A table of crystals that contain lead with their band gaps

For 12 crystals that contain lead, the band gaps were calculated with PBEsol, using FLEUR, and are collected in the table that follows. The crystal structures used here had previously been relaxed with r2SCAN. The mean atomic mass requires no calculation of the kind described above, since it is fixed by the formula.

```
crystal       structure  mean atomic mass (u)  band gap (eV)
ZrTiPb2O6         Fm-3m                    65          2.334
Pb2TeS               Cm                   144          0.759
PbS         zinc blende                   120          0.703
NaHfNbPbO6        F-43m                    60          2.598
Hg3PbTe4          Pm-3m                   165          0.000
ZnPbTe2            R-3m                   132          0.000
Ba2HfPbO6        P4/mmm                    76          1.491
PbTeO3           P2_1/m                    77          2.481
PbTiO3              R3m                    61          2.283
Zr5CdPb3       P6_3/mcm                   132          0.000
Sn3PbS4           Pm-3m                    86          0.000
Cd7Pb            P4/mmm                   124          0.000
```

The 5 crystals that contain oxygen have a mean band gap of 2.237 eV, the others one of 0.209 eV. A larger band gap is generally accompanied by a lower mean atomic mass in this table. The tendency does not hold in every case. Compare Pb2TeS and Sn3PbS4: the former has the larger band gap (0.759 eV against 0.000 eV), but its mean atomic mass is higher (144 u against 86 u). The tendency also fails for PbTeO3 compared with PbTiO3. The band gap of PbTeO3 is larger, 2.481 eV as opposed to 2.283 eV, yet PbTeO3 has the higher mean atomic mass, 77 u as against 61 u.